I calculated the density, band gap and mean nearest-neighbour distance of 12 crystals that contain tellurium with r2SCAN in VASP 6.6.1, and the table below lists the results. Mean atomic masses follow from the formulas alone.

\begin{tabular}{lrrrrr}
\hline
crystal & structure & density (g/cm³) & band gap (eV) & mean atomic mass (u) & mean nearest-neighbour distance (Å) \\
\hline
CdHg3Te4 & R3m & 7.158 & 0.000 & 153.07 & 2.84 \\
HgPb3Te4 & R3m & 6.340 & 0.696 & 166.57 & 2.99 \\
GeTe & P6\_3/mmc & 4.973 & 0.275 & 100.11 & 2.92 \\
In3Tl5Te4 & P3m1 & 7.497 & 0.000 & 156.40 & 3.15 \\
ZnSn2Te3 & P-3m1 & 6.502 & 0.000 & 114.27 & 3.04 \\
ZnInPTe & R3m & 5.195 & 0.900 & 84.69 & 2.47 \\
In2Ag2TeSe3 & C2 & 5.702 & 0.402 & 101.24 & 2.65 \\
Ga6Cu2As3PTe4 & Fmm2 & 5.532 & 0.431 & 81.97 & 2.48 \\
Cd4Te3Se & P4/mmm & 6.995 & 0.000 & 113.93 & 2.92 \\
TiRuTe & half-Heusler & 8.069 & 1.025 & 92.18 & 2.64 \\
KNa3Te2O6 & P-3 & 3.900 & 3.909 & 38.27 & 2.09 \\
ZnPbTe2 & R-3m & 7.611 & 0.000 & 131.94 & 2.99 \\
\hline
\end{tabular}

The mean nearest-neighbour distance of In3Tl5Te4, 3.15 Å, is the largest mean nearest-neighbour distance here, while that of KNa3Te2O6, 2.09 Å, is the smallest mean nearest-neighbour distance. As a rough rule, a higher mean atomic mass comes with a larger mean nearest-neighbour distance in these crystals. I note CdHg3Te4 as an exception. Against ZnSn2Te3, it has the higher mean atomic mass (153.07 u against 114.27 u), while its mean nearest-neighbour distance is smaller (2.84 Å against 3.04 Å).